## Computed bulk modulus, Young's modulus, Debye temperature and volume per atom for a set of crystals that contain antimony

Listed below are 14 crystals that contain antimony with their bulk modulus, Young's modulus, Debye temperature and volume per atom. All values were computed with PBEsol using the unnamed code.

| crystal | structure | bulk modulus (GPa) | Young's modulus (GPa) | elastic Debye temperature (K) | volume per atom (Å³) |
|---|---|---|---|---|---|
| LiLuRhSb | F-43m | 112.6 | 150 | 313.1 | 17.032 |
| In6SbAs4P | P3m1 | 54.1 | 64 | 229.6 | 28.728 |
| BaNa2CdSb2 | Pmc2_1 | 29.9 | 36 | 178.9 | 30.393 |
| AlGaSbAs | P3m1 | 59.5 | 83 | 295.0 | 25.720 |
| Ba2InSbO6 | P4/mmm | 133.9 | 198 | 456.1 | 14.333 |
| Al2Ga4Sb3As3 | P3m1 | 59.7 | 86 | 293.1 | 25.637 |
| Al2Ga2GeSb2Te | C2 | 52.2 | 74 | 271.6 | 27.683 |
| PtSb | NiAs type | 141.3 | 98 | 203.9 | 20.610 |
| BaSrMg4Sb4 | P2/m | 40.1 | 65 | 258.2 | 30.614 |
| SnSb | rock salt | 59.3 | 74 | 219.4 | 28.197 |
| Al2In4SbAs4P | P1 | 59.7 | 76 | 269.1 | 26.727 |
| GaB2SbAs2 | P3m1 | 95.5 | 168 | 442.5 | 17.897 |
| Al3Ga3SbAs5 | P3m1 | 66.2 | 94 | 329.0 | 23.715 |
| AlGaInSb3 | P3m1 | 48.6 | 65 | 234.6 | 30.737 |

Crystals with a larger volume per atom tend to have a lower Young's modulus. A deviation: AlGaInSb3 has volume per atom 30.737 Å³ and Young's modulus 65 GPa, while BaNa2CdSb2 has volume per atom 30.393 Å³ and Young's modulus 36 GPa. Although the volume per atom of AlGaInSb3 is larger, its Young's modulus is higher. No crystal in the table exceeds AlGaInSb3 in volume per atom (30.737 Å³), and none falls below Ba2InSbO6 (14.333 Å³).